## On the electron affinity and minimum direct gap of films with (001) faces

For 11 films with (001) faces, electron affinity and minimum direct gap were calculated with PBE+rVV10L in VASP and are tabulated below. All crystal structures had been relaxed with PBE before these calculations.

```
crystal        crystal structure                    film  electron affinity (eV)  minimum direct gap (eV)
MgZnCdO3(001)                  –  9 Å, Cd at the surface                   4.357                      0.2
TiO2(001)                   Pnma                   9.1 Å                   4.151                      2.6
HfSnO4(001)                 P2/c                   7.9 Å                   3.881                      2.1
Ge(001)                 P4_32_12         8.9 Å, H-capped                   3.840                      1.3
LuTaO4(001)                 P2/c                   5.2 Å                   3.537                      3.2
ZrSiO4(001)               I4_1/a                   5.3 Å                   3.317                      4.1
Mg2ZnO3(001)                   –  9 Å, Mg at the surface                   3.198                      1.2
LuN(001)               rock salt                   9.5 Å                   3.128                      0.3
TlBr(001)              rock salt                  16.9 Å                   3.047                      2.4
MgTiN2(001)                 Pnma                   7.1 Å                   2.834                      1.7
CaMgZnO3(001)                  –  9 Å, Ca at the surface                   1.721                      1.2
```

The minimum direct gap and the electron affinity show no clear relation in this table. The largest electron affinity belongs to MgZnCdO3(001) (4.357 eV), the smallest to CaMgZnO3(001) (1.721 eV).